**Data on crystals that contain manganese: density, Young's modulus and mean nearest-neighbour distance**

Each of the 15 crystals that contain manganese below appears with its density, Young's modulus and mean nearest-neighbour distance, computed with PET-OMat-S in UPET 0.3.1.

| crystal | density (g/cm³) | Young's modulus (GPa) | mean nearest-neighbour distance (Å) |
|---|---|---|---|
| NbMnGa2 (Pmn2_1) | 7.808 | 117.5 | 2.664 |
| Mn3Ni3Sn2 (P4mm) | 8.683 | 149.5 | 2.644 |
| MnCuAgSiTe4 (I-4) | 5.427 | 45.3 | 2.627 |
| MnRh (CsCl type) | 9.427 | 213.8 | 2.624 |
| Ta3Mn3Sb2 (Pmm2) | 11.720 | 150.8 | 2.610 |
| MnSe (wurtzite) | 4.252 | 44.6 | 2.570 |
| MnZnCdSe3 (Imm2) | 4.944 | 46.6 | 2.547 |
| MnPtP (half-Heusler) | 9.305 | 57.4 | 2.535 |
| MnFe2Ni2 (P4/mmm) | 8.416 | 207.2 | 2.505 |
| MnFe9PdPt (Pm) | 9.576 | 148.0 | 2.479 |
| MnFeCo6 (Pmm2) | 8.983 | 204.6 | 2.461 |
| Mn2HgS3 (Imm2) | 4.752 | 44.5 | 2.452 |
| MnFeCoNi (Pmmn) | 8.263 | 141.6 | 2.439 |
| KMnO2 (I-42d) | 3.287 | 54.4 | 2.141 |
| MnCoSn2O6 (R3) | 6.197 | 185.9 | 2.078 |

On the whole, the Young's modulus follows the density, with a higher density usually accompanied by a higher Young's modulus. Compared with MnCoSn2O6, MnPtP has the higher density (9.305 g/cm³ against 6.197 g/cm³), but its Young's modulus, 57.4 GPa, is lower than the 185.9 GPa of MnCoSn2O6. A close match in density does not mean a close match in Young's modulus: MnRh and MnPtP have 9.427 g/cm³ and 9.305 g/cm³, but 213.8 GPa and 57.4 GPa. Averaged over the 4 crystals that contain iron, the Young's modulus is 175.3 GPa, compared with 100.9 GPa for the rest.